For 7 crystals that contain oxygen, the density, elastic constant C12, Debye temperature and elastic constant C11 were calculated with LDA using SIESTA and are given below.

```
crystal          density (g/cm³)  C12 (GPa)  elastic Debye temperature (K)  C11 (GPa)
CdO (wurtzite)              6.79        124                            199      157.1
Rb3TaO8 (I-42m)             5.13         40                            266      104.1
MgBeO2 (P3m1)               2.94        113                            688      220.2
LiAu3O2 (R-3m)             11.52        112                            102      122.7
LiCu3O2 (R-3m)              5.36        117                            148      124.5
RbAlO2 (Fd-3m)              3.81         94                            441      124.6
LiNbO3 (R3c)                4.80         65                            608      220.1
```

A higher Debye temperature mostly goes with a lower density. CdO departs from this trend: its Debye temperature of 199 K exceeds the 148 K of LiCu3O2, yet its density of 6.79 g/cm³ is higher than the 5.36 g/cm³ of LiCu3O2. MgBeO2 has the highest Debye temperature in the table at 688 K, while LiAu3O2 has the lowest at 102 K.